# Calculated densities for crystals of two elements

Using the unnamed code with PBE, the densities were calculated for 11 crystals of two elements. The table below shows what came out. Unlike the other columns, the mean atomic mass needs no calculation of this kind. We can work it out from the formula alone.

| crystal | structure | mean atomic mass (u) | density (g/cm³) |
|---|---|---|---|
| Mg5Se | R-3m | 33.4 | 2.4 |
| Sc2B3 | P3m1 | 24.5 | 2.9 |
| Ti3B4 | P6/mmm | 26.7 | 3.6 |
| BiO5 | P6/mmm | 48.2 | 4.7 |
| PdB6 | Pm-3 | 24.5 | 4.8 |
| Zn3O4 | P6/mmm | 37.2 | 5.2 |
| AgCl | Cmcm | 71.7 | 5.4 |
| Ga2H | P6/mmm | 46.8 | 5.4 |
| Cd2Se5 | R-3m | 88.5 | 5.8 |
| ZnBi3 | P6_3/mmc | 173.1 | 10.0 |
| TaAs | I4_1md | 127.9 | 12.1 |

The crystal with the highest density is TaAs (12.1 g/cm³), and the one with the lowest density is Mg5Se (2.4 g/cm³). Comparing any two crystals in the table, the one with the higher mean atomic mass will usually have the higher density too. This is a general pattern rather than a rule without exceptions. One exception is given by Mg5Se and PdB6, with values of mean atomic mass of 33.4 u and 24.5 u and values of density of 2.4 g/cm³ and 4.8 g/cm³. Here the crystal with the higher mean atomic mass, Mg5Se, has the lower density. Let us look at the reason Mg5Se is less dense than PdB6. Its atoms are heavier on average, which on its own would raise the density. However, they also take up more room (22.9 Å³ against 8.5 Å³ per atom), and because density is mean atomic mass over volume per atom, the larger volume outweighs the extra mass. On average, the density is 3.8 g/cm³ for the 3 crystals that contain boron and 6.4 g/cm³ for all the others.